Here are 16 crystals with the fluorite structure with their density, lattice parameter a, maximum zone-centre phonon frequency without LO shift and minimum optical phonon frequency. The values were calculated with PET-MAD-S 1.6, using UPET.

| crystal | density (g/cm³) | a (Å) | max. phonon at Γ, no LO shift (cm⁻¹) | min. optical phonon at Γ (cm⁻¹) |
|---|---|---|---|---|
| PtPb2 | 13.1 | 6.7681 | 102.2 | 95.23 |
| AuSn2 | 9.4 | 6.7418 | 111.5 | 109.17 |
| PbF2 | 7.8 | 5.9286 | 252.5 | 111.15 |
| RuSi2 | 5.9 | 5.6264 | 255.2 | 206.80 |
| NiCu2 | 7.8 | 5.4153 | 274.6 | 181.18 |
| TiSi2 | 3.3 | 5.9133 | 293.8 | 213.33 |
| CdF2 | 6.4 | 5.3826 | 310.2 | 228.33 |
| LaN2 | 5.8 | 5.7596 | 313.6 | 296.90 |
| CaF2 | 3.2 | 5.4514 | 316.3 | 244.70 |
| NiSi2 | 4.9 | 5.3697 | 329.2 | 324.70 |
| MgF2 | 3.5 | 4.9167 | 413.5 | 272.07 |
| LiGa2 | 4.8 | 5.8720 | 431.7 | 103.76 |
| ThO2 | 10.0 | 5.6034 | 443.8 | 268.35 |
| SnO2 | 7.7 | 5.0758 | 545.7 | 310.04 |
| HfO2 | 10.8 | 5.0535 | 598.8 | 227.19 |
| LuH2 | 9.5 | 4.9787 | 1244.6 | 1085.76 |

In this table the minimum optical phonon frequency and the density show no clear relation to each other. A similar minimum optical phonon frequency does not guarantee a similar density. CdF2 and HfO2 sit at 228.33 cm⁻¹ and 227.19 cm⁻¹, yet their density values are 6.4 g/cm³ and 10.8 g/cm³.